## Surface energy and mean nearest-neighbour distance of films that contain manganese

This table gathers calculated values of the surface energy and mean nearest-neighbour distance for 13 films that contain manganese. All of them come from PET-OMat-S calculations run in UPET 0.3.1.

<table>
<tr><th>crystal</th><th>crystal structure</th><th>film</th><th>surface energy (J/m²)</th><th>mean nearest-neighbour distance (Å)</th></tr>
<tr><td>MnCoF4(100)</td><td>Cmmm</td><td>10.1 Å</td><td>0.552</td><td>2.0459</td></tr>
<tr><td>MnPBr(100)</td><td>Pca2_1</td><td>11.7 Å</td><td>-0.173</td><td>2.2880</td></tr>
<tr><td>MnFe5(100)</td><td>P2/m</td><td>4.8 Å</td><td>2.743</td><td>2.3322</td></tr>
<tr><td>MnFe2Co(11-20)</td><td>P3m1</td><td>6.1 Å</td><td>2.739</td><td>2.3875</td></tr>
<tr><td>MnFe2Si(110)</td><td>Heusler</td><td>7.8 Å</td><td>2.241</td><td>2.3928</td></tr>
<tr><td>TiVMnFe(110)</td><td>P4mm</td><td>6.1 Å</td><td>2.643</td><td>2.4355</td></tr>
<tr><td>MnFeNi(110)</td><td>I4mm</td><td>5.2 Å</td><td>2.306</td><td>2.4612</td></tr>
<tr><td>MnCoPb(11-20)</td><td>P6_3/mmc</td><td>4.5 Å</td><td>0.483</td><td>2.5507</td></tr>
<tr><td>MnTe2(001)</td><td>Fd-3m</td><td>5.5 Å</td><td>0.285</td><td>2.6122</td></tr>
<tr><td>MnPtSb(110)</td><td>half-Heusler</td><td>8.7 Å</td><td>0.985</td><td>2.6210</td></tr>
<tr><td>MnPt3(111)</td><td>Cu3Au type</td><td>4.5 Å</td><td>1.572</td><td>2.7041</td></tr>
<tr><td>CaMn2Pb2(100)</td><td>I4/mmm</td><td>6.8 Å</td><td>0.683</td><td>2.7818</td></tr>
<tr><td>CaMnBi2(100)</td><td>P4/nmm</td><td>6.8 Å</td><td>0.519</td><td>2.9718</td></tr>
</table>

The values for surface energy and mean nearest-neighbour distance appear unrelated in this table.